Listed below are the formation energy, minimum direct gap and mean nearest-neighbour distance of 9 crystals of space group R3m that contain fluorine. None of the values is taken from experiment: each was calculated with PBEsol, with VASP used for the runs.

\begin{tabular}{lrrr}
\hline
crystal & formation energy (eV/atom) & minimum direct gap (eV) & mean nearest-neighbour distance (Å) \\
\hline
BaCaI2F2 & -2.767 & 3.5 & 2.7213 \\
BaCaCl2F2 & -3.102 & 5.6 & 2.5831 \\
CaZrO2F2 & -3.624 & 4.1 & 2.1586 \\
BaCaBr2F2 & -2.973 & 4.7 & 2.6365 \\
SrPbNF & -1.508 & 1.5 & 2.4242 \\
SrCdNF & -1.349 & 0.6 & 2.3545 \\
RbO3F & -0.397 & 2.4 & 1.8699 \\
CaHfO2F2 & -3.663 & 4.6 & 2.1389 \\
CsS3F & -0.657 & 1.7 & 2.4362 \\
\hline
\end{tabular}

Crystals with a larger minimum direct gap are generally found to have a lower formation energy, although the trend is not followed in every case. Exceptions do occur. For BaCaCl2F2, a minimum direct gap of 5.6 eV is found together with a formation energy of −3.102 eV/atom, and for CaHfO2F2, a minimum direct gap of 4.6 eV together with a formation energy of −3.663 eV/atom. Thus BaCaCl2F2 has the larger minimum direct gap, but its formation energy is higher.

The highest formation energy in the table is found for RbO3F, at −0.397 eV/atom, and the lowest formation energy for CaHfO2F2, at −3.663 eV/atom. The table may be divided into the 5 crystals that contain calcium and the others. The mean formation energy is −3.226 eV/atom in the first group and −0.978 eV/atom in the second.